### Survey of mean nearest-neighbour distance and density across crystals that contain indium

For 9 crystals that contain indium, the mean nearest-neighbour distance and density were calculated with GFN1-xTB using tblite, and the results are collected in the table below. The mean atomic mass is not a calculated result but follows directly from the chemical formula.

| crystal | mean nearest-neighbour distance (Å) | mean atomic mass (u) | density (g/cm³) |
|---|---|---|---|
| Al3In2As2P3 (Cm) | 2.41 | 55 | 3.96 |
| Ga4In4As3P5 (Amm2) | 2.46 | 70 | 4.80 |
| Ga3In4P7 (R3m) | 2.48 | 63 | 4.30 |
| In4SbAsP2 (Pmm2) | 2.62 | 90 | 5.21 |
| Al10GaInAs12 (Amm2) | 2.42 | 56 | 4.23 |
| In5As4P (Imm2) | 2.61 | 90 | 5.41 |
| Ga5InAs6 (Pmm2) | 2.48 | 76 | 5.23 |
| Al3GaInAs5 (R3m) | 2.44 | 64 | 4.63 |
| Ga5InAsP5 (P3m1) | 2.44 | 58 | 4.16 |

The highest density in the table belongs to In5As4P (5.41 g/cm³). The lowest density belongs to Al3In2As2P3 (3.96 g/cm³). The mean atomic mass and the density broadly rise together: entries whose mean atomic mass is higher mostly have a density that is higher too. In4SbAsP2 and Ga5InAs6 illustrate an exception: the mean atomic mass of In4SbAsP2 (90 u) is higher than that of Ga5InAs6 (76 u), but the density of In4SbAsP2 (5.21 g/cm³) is lower than that of Ga5InAs6 (5.23 g/cm³). Among the crystals that contain aluminium, 3 in all, the mean density comes to 4.27 g/cm³, whereas the other entries give a mean of 4.85 g/cm³.